We report calculated band gaps for 10 crystals that contain sulfur. Calculations used WC in FLEUR. The calculations used structures relaxed at the PBE+D3(BJ) level. The mean atomic mass column is obtained from composition alone, not from the calculations.

```json
[
  {"crystal": "CdS", "structure": "zinc blende", "band gap (eV)": 1.0, "mean atomic mass (u)": 72},
  {"crystal": "MoS2", "structure": "R3m", "band gap (eV)": 0.7, "mean atomic mass (u)": 53},
  {"crystal": "PtSnS4", "structure": "P3m1", "band gap (eV)": 0.6, "mean atomic mass (u)": 74},
  {"crystal": "HfSeS", "structure": "P3m1", "band gap (eV)": 0.4, "mean atomic mass (u)": 97},
  {"crystal": "ZrSeS", "structure": "P3m1", "band gap (eV)": 0.4, "mean atomic mass (u)": 67},
  {"crystal": "GaIn3Se3S", "structure": "P3m1", "band gap (eV)": 0.3, "mean atomic mass (u)": 85},
  {"crystal": "ReSnSe2S2", "structure": "P3m1", "band gap (eV)": 0.0, "mean atomic mass (u)": 88},
  {"crystal": "In4Se3S3", "structure": "P2/m", "band gap (eV)": 0.0, "mean atomic mass (u)": 79},
  {"crystal": "VMoSeS3", "structure": "P3m1", "band gap (eV)": 0.0, "mean atomic mass (u)": 54},
  {"crystal": "TiSeS", "structure": "P3m1", "band gap (eV)": 0.0, "mean atomic mass (u)": 53}
]
```

No clear relation between mean atomic mass and band gap is apparent in this set. Mean band gap: 0.2 eV for the 7 crystals that contain selenium, 0.8 eV for the rest.